# Poisson's ratio and longitudinal speed of sound of crystals that contain titanium

Listed below are Poisson's ratio and longitudinal speed of sound for 12 crystals that contain titanium. None of the values is measured, since all come from PET-OMAD-S calculations in UPET.

| crystal | structure | Poisson's ratio | longitudinal speed of sound (km/s) |
|---|---|---|---|
| TiTa4Mo5 | P4/mmm | 0.403 | 4.472 |
| TiNiSb | half-Heusler | 0.341 | 4.990 |
| TiWC | P3m1 | 0.306 | 5.782 |
| Ti3Mo3Si4 | Amm2 | 0.252 | 7.212 |
| TiMo2B6 | R-3m | 0.214 | 8.564 |
| Ti2Al3C4 | P6_3/mmc | 0.211 | 9.963 |
| TiSi2C3 | I-4m2 | 0.325 | 9.231 |
| TiTaMo2 | Pmmm | 0.391 | 4.779 |
| TiWSi2C4 | P3m1 | 0.334 | 7.098 |
| CdTiO3 | R-3 | 0.362 | 6.223 |
| TiTaNb2C4 | I-4m2 | 0.262 | 7.326 |
| TiPtSi2 | Pmn2_1 | 0.344 | 5.242 |

In most cases, a higher Poisson's ratio goes with a lower longitudinal speed of sound. A counterexample is found in TiSi2C3 and Ti3Mo3Si4. With 0.325 against 0.252, TiSi2C3 has the higher Poisson's ratio. With 9.231 km/s against 7.212 km/s, its longitudinal speed of sound is still higher than that of Ti3Mo3Si4.